## Table of lattice parameter c, volume per atom and formation energy for crystals of space group P-4m2 that contain tin

This report covers 7 crystals of space group P-4m2 that contain tin. Their lattice parameter c, volume per atom and formation energy were obtained from WC calculations carried out with GPAW.

```
crystal  c (Å)  volume per atom (Å³)  formation energy (eV/atom)
GeSnPb2   6.53                 34.61                       0.235
Si2GeSn   5.80                 24.10                       0.113
Ge3Sn     5.92                 25.74                       0.037
CdSnSe2   6.58                 32.34                      −0.294
GeSnO4    5.54                 10.60                      −1.472
SnSiO4    6.05                 10.51                      −1.795
HfSnO4    5.30                 11.22                      −2.562
```

Crystals with a larger volume per atom tend to have a higher formation energy as well, though this is not a strict rule. The tendency does not hold for CdSnSe2 and Si2GeSn. The volume per atom of CdSnSe2 is larger, 32.34 Å³ compared with 24.10 Å³, but its formation energy, −0.294 eV/atom, is lower than that of Si2GeSn, 0.113 eV/atom.